## Values of density of states near the Fermi level, change in volume per atom and substitution energy for point defects in crystals that contain iridium

The table lists density of states near the Fermi level, change in volume per atom and substitution energy for 10 point defects in crystals that contain iridium. All values were calculated with PBEsol in the unnamed plane-wave code.

```
crystal        crystal structure                                                               defect  DOS within 0.4 eV of the Fermi level (states/eV per atom)  change in volume (%)  substitution energy (eV)
IrO2                    P4_2/mnm                                            P-doped, cell of 24 atoms                                                       0.38                  -3.3                    -1.882
Al6Cu5Ir                    Pmmm                                           Au-doped, cell of 24 atoms                                                       0.24                   2.0                    -0.067
Sc4Ir7Si6                  Im-3m                                           Zr-doped, cell of 34 atoms                                                       0.42                   0.2                     0.005
Zr2PtIr3Si4                P-4m2                                           Hf-doped, cell of 30 atoms                                                       0.38                  -0.2                     0.419
PaIr3                     P4/mmm  Ru-doped, +2.4% biaxial strain in the (001) plane, cell of 32 atoms                                                       0.58                   0.0                     0.547
Ga3In5Ir4                  P-43m                                           Cd-doped, cell of 24 atoms                                                       0.43                   1.2                     0.605
ThGaIr                     P-62m                                           Ru-doped, cell of 27 atoms                                                       0.63                  -0.3                     0.873
LaGa2PtIr                   Cmme                                           Zn-doped, cell of 30 atoms                                                       0.50                   0.0                     0.932
Ti2Al2NiCu2Ir              P-4m2                                           Cd-doped, cell of 32 atoms                                                       0.55                   2.0                     1.259
SrCaIr3O8                    R3m                                           Cl-doped, cell of 26 atoms                                                       0.44                   5.5                     1.963
```

Where the density of states near the Fermi level is higher, the substitution energy is mostly higher as well. Not every pair fits. For Ru-doped PaIr3 the density of states near the Fermi level is 0.58 states/eV per atom, for Cl-doped SrCaIr3O8 it is 0.44 states/eV per atom, so Ru-doped PaIr3 has the higher density of states near the Fermi level. Its substitution energy, 0.547 eV, is still lower than that of Cl-doped SrCaIr3O8, 1.963 eV. Ru-doped ThGaIr has the highest density of states near the Fermi level in the table, 0.63 states/eV per atom. Au-doped Al6Cu5Ir has the lowest density of states near the Fermi level, 0.24 states/eV per atom.

Each defect is neutral. Its energy assumes atoms are exchanged with the pure elements.